# Calculation results for crystals of two elements, densities

VASP was used with PBE to calculate the densities of 8 crystals of two elements. The table gives the results. The mean atomic mass is not a calculated result. It follows from the formula.

```
crystal  structure  mean atomic mass (u)  density (g/cm³)
Pt3Ge5       Pm-3m                   119             10.9
KAg3      P6_3/mmc                    91              5.3
Zr7Cl        Im-3m                    84              6.2
CdS            R3m                    72              4.6
Ga7As        P-6m2                    70              6.0
SrV      CsCl type                    69              3.6
BP2           P2/m                    24              2.9
SiC           Aea2                    20              3.2
```

Where the density is higher, the mean atomic mass is mostly higher too. Zr7Cl is an exception. Its density is higher than that of KAg3, 6.2 g/cm³ against 5.3 g/cm³. Yet its mean atomic mass is lower, 84 u against 91 u. The heavier atoms belong to KAg3. So does the lower density. More room per atom explains this: 28.5 Å³ for KAg3, 22.4 Å³ for Zr7Cl. Density equals mean atomic mass over volume per atom. The density ranges from 2.9 g/cm³ for BP2 to 10.9 g/cm³ for Pt3Ge5.